### Surface energy and ionisation energy of films that contain oxygen

The table lists surface energy and ionisation energy for 11 films that contain oxygen, calculated at the PBEsol level with Quantum ESPRESSO.

| crystal | crystal structure | film | surface energy (J/m²) | ionisation energy (eV) |
|---|---|---|---|---|
| NbBO4(110) | I4_1/amd | 6.6 Å | 1.47 | 7.868 |
| TaRhO4(110) | I4_1md | 4.7 Å | 1.27 | 7.142 |
| Al2Ga2GeO8(001) | C2/m | 22.9 Å | 1.53 | 6.759 |
| ScTaO4(001) | P2/c | 10.2 Å | 1.44 | 6.754 |
| CdO(11-20) | wurtzite | 7.3 Å | 0.84 | 5.960 |
| BaCaZr2O6(100) | Imm2 | 11.7 Å | 1.09 | 5.527 |
| MgNb2O5(001) | Cmcm | 4.9 Å | 0.69 | 5.116 |
| ScAlCu2O4(010) | C2/m | 7.6 Å | 1.07 | 4.326 |
| RbKCu2O4(010) | Amm2 | 7.0 Å | 0.25 | 3.778 |
| CsRbCu2O4(010) | Amm2 | 7.6 Å | 0.22 | 3.688 |
| LaSO(110) | Cmce | 8.0 Å | 0.98 | 3.643 |

A higher surface energy tends to go with a higher ionisation energy. Counter to this, the ionisation energy of ScAlCu2O4(010) (4.326 eV) is lower than that of CdO(11-20) (5.960 eV), although ScAlCu2O4(010) has the higher surface energy (1.07 J/m² against 0.84 J/m²).

A further exception is LaSO(110): its surface energy is higher than that of MgNb2O5(001) (0.98 J/m² vs. 0.69 J/m²), yet its ionisation energy is lower (3.643 eV vs. 5.116 eV). The ionisation energy ranges from 3.643 eV for LaSO(110) to 7.868 eV for NbBO4(110). Averaged over the 3 crystals that contain copper, the ionisation energy is 3.931 eV. The remaining crystals average 6.096 eV.